# Formation energy and mean nearest-neighbour distance of crystals of space group P6_3/mmc

Listed are 8 crystals of space group P6_3/mmc and their formation energy and mean nearest-neighbour distance. The calculations used MS0 and were carried out in VASP 6.6.1.

| crystal | formation energy (eV/atom) | mean nearest-neighbour distance (Å) |
|---|---|---|
| RbScO2 | -2.62 | 2.260 |
| CaCuP | -0.86 | 2.568 |
| ScAuO2 | -2.39 | 2.053 |
| Zr2GaC | -0.79 | 2.467 |
| CaCuSb | -0.71 | 2.789 |
| CuScO2 | -2.55 | 1.906 |
| Hf2GaC | -0.78 | 2.418 |
| CaCuAs | -0.84 | 2.640 |

CaCuSb has the largest mean nearest-neighbour distance in the table, 2.789 Å. The smallest mean nearest-neighbour distance belongs to CuScO2, at 1.906 Å. As a rule here, the formation energy is higher in crystals whose mean nearest-neighbour distance is larger. CaCuP and Hf2GaC go against this. Although CaCuP has the larger mean nearest-neighbour distance of the two (2.568 Å and 2.418 Å), its formation energy of -0.86 eV/atom is lower than the -0.78 eV/atom of Hf2GaC.